**Survey of point defects in crystals that contain selenium with respect to distance to the site's neighbours, change in volume per atom and substitution energy**

For 15 point defects in crystals that contain selenium, the distance to the site's neighbours, change in volume per atom and substitution energy were calculated with SevenNet-0+D3(BJ) using SevenNet 0.13.0. The results are collected in the following table.

```
crystal      crystal structure                      defect  mean distance to neighbours (Å)  change in volume (%)  substitution energy (eV)
Sb4Te3Se3                  P-1   I-doped, cell of 30 atoms                            3.130                  1.34                      −0.6
BiSe                     P-3m1  Cl-doped, cell of 36 atoms                            2.991                  0.64                      −0.6
GaIn3Te2Se2               P3m1  Cl-doped, cell of 32 atoms                            2.694                  0.53                      −0.4
MoTeSe                   P-6m2  Cl-doped, cell of 24 atoms                            2.546                  0.73                       0.0
ZnCd5Se6                    R3  In-doped, cell of 24 atoms                            2.660                  0.24                       0.1
WTeSe                   P6_3mc   P-doped, cell of 24 atoms                            2.428                 −1.20                       0.5
GaAgSe2                  I-42d  Cd-doped, cell of 40 atoms                            2.625                  1.03                       0.6
ZrSnSe4                  P-3m1  Bi-doped, cell of 24 atoms                            2.855                 −1.66                       0.7
Sb4Se3S3                    Pm   P-doped, cell of 40 atoms                            2.625                 −0.33                       1.0
Ga3Se2S                   P3m1   P-doped, cell of 36 atoms                            2.366                 −0.33                       1.3
InSe                  P6_3/mmc  As-doped, cell of 32 atoms                            2.611                  0.58                       1.3
MoSe2                 P6_3/mmc  Fe-doped, cell of 24 atoms                            2.446                 −0.74                       2.0
Mo4Se3S5                  P3m1  Fe-doped, cell of 36 atoms                            2.377                 −0.15                       2.1
Hf3SeS5                   P3m1   V-doped, cell of 36 atoms                            2.427                 −1.76                       2.7
MoSeS                     C2/m  Sn-doped, cell of 24 atoms                            2.578                  3.69                       2.9
```

Dividing the table into the 5 crystals that contain sulfur and the remainder gives mean substitution energies of 2.0 eV and 0.4 eV, respectively. Across the table, the distance to the site's neighbours tends to decrease as the substitution energy increases, though not in every case. The tendency does not hold for Sn-doped MoSeS and P-doped Ga3Se2S: with 2.9 eV the substitution energy of Sn-doped MoSeS is higher than the 1.3 eV of P-doped Ga3Se2S, while the distance to the site's neighbours of Sn-doped MoSeS, 2.578 Å, is larger than that of P-doped Ga3Se2S, 2.366 Å.

Only neutral defects are considered, and the energies refer to exchange of atoms with the pure elements.